Calculated density and mean nearest-neighbour distance of crystals of space group R3

For 17 crystals of space group R3, the density and mean nearest-neighbour distance were calculated with MACE-MPA-0, using MACE, and are collected in the following table. The mean atomic mass is not a result of the calculations but follows directly from the formula.

| crystal | density (g/cm³) | mean atomic mass (u) | mean nearest-neighbour distance (Å) |
|---|---|---|---|
| WMo | 14.5 | 139.90 | 2.59 |
| Be4InAu3 | 11.3 | 92.72 | 2.43 |
| NiPt3Si4 | 11.2 | 94.53 | 2.41 |
| RhIr3Sb4Se4 | 10.1 | 123.54 | 2.58 |
| Ga4Ni3Pt | 10.0 | 81.26 | 2.45 |
| LuAl2BiO6 | 8.0 | 53.39 | 1.99 |
| Co3MoSi3Ge | 7.3 | 53.70 | 2.36 |
| TiCd2GeO6 | 6.1 | 44.13 | 1.98 |
| Li2NbOsO6 | 6.1 | 39.30 | 1.98 |
| V2CoRuO6 | 5.6 | 35.79 | 2.00 |
| Ti2GaCuSe6 | 5.5 | 70.28 | 2.50 |
| Li2Nb2Te3O3 | 5.4 | 63.05 | 2.29 |
| LiCuBi2S6 | 5.2 | 68.08 | 2.48 |
| Sc2GeSnO6 | 4.9 | 37.72 | 2.11 |
| MgTi2CdO6 | 4.8 | 32.84 | 1.92 |
| Li2NbAsO6 | 4.3 | 27.77 | 1.92 |
| Mg5CdO6 | 3.6 | 27.49 | 2.00 |

The highest density in the table is found for WMo (14.5 g/cm³), and the lowest for Mg5CdO6 (3.6 g/cm³). The mean atomic mass and the density broadly rise together: the crystals with a higher mean atomic mass mostly have a higher density. Against this tendency, LiCuBi2S6 has a higher mean atomic mass than Li2NbOsO6 (68.08 u against 39.30 u) and still a lower density (5.2 g/cm³ against 6.1 g/cm³). For LiCuBi2S6 a volume per atom of 21.72 Å³ is found, compared with 10.78 Å³ for Li2NbOsO6. Density being the mean atomic mass over the volume per atom, this larger volume accounts for LiCuBi2S6 being less dense than Li2NbOsO6 despite its heavier atoms. For the 9 crystals that contain oxygen, the mean density is 5.4 g/cm³. For the remaining ones, it is 9.4 g/cm³.